Minimum direct gaps in crystals that contain sulfur, calculated values

For 10 crystals that contain sulfur, the table gives the minimum direct gaps as calculated with PBEsol using SIESTA 5.4.2. The geometries used here had been relaxed with PBE+D3(BJ). Mean atomic masses come from the chemical formulas, not from the calculations.

| crystal | mean atomic mass (u) | minimum direct gap (eV) |
|---|---|---|
| Mo2Se3S (P-6m2) | 76.8 | 1.01 |
| Mo2Se3S (P3m1) | 76.8 | 1.25 |
| W2Se3S (P3m1) | 106.1 | 1.38 |
| In4SeS3 (P3m1) | 79.3 | 0.60 |
| Hf4SeS7 (P3m1) | 84.8 | 1.26 |
| HfPt3S8 (C2/m) | 85.0 | 0.88 |
| WSeS (R3m) | 98.3 | 1.83 |
| ZrHfS4 (C2/m) | 66.3 | 0.63 |
| WMoS4 (P-6m2) | 68.0 | 1.55 |
| ScBiTe2S (R3m) | 108.2 | 0.63 |

The largest minimum direct gap is found for WSeS and the smallest for In4SeS3, with 1.83 eV and 0.60 eV. Across these crystals, the minimum direct gap gives no clear guide to the mean atomic mass. Crystals that contain tungsten, 3 in number, average 1.59 eV in minimum direct gap. The remaining ones average 0.89 eV.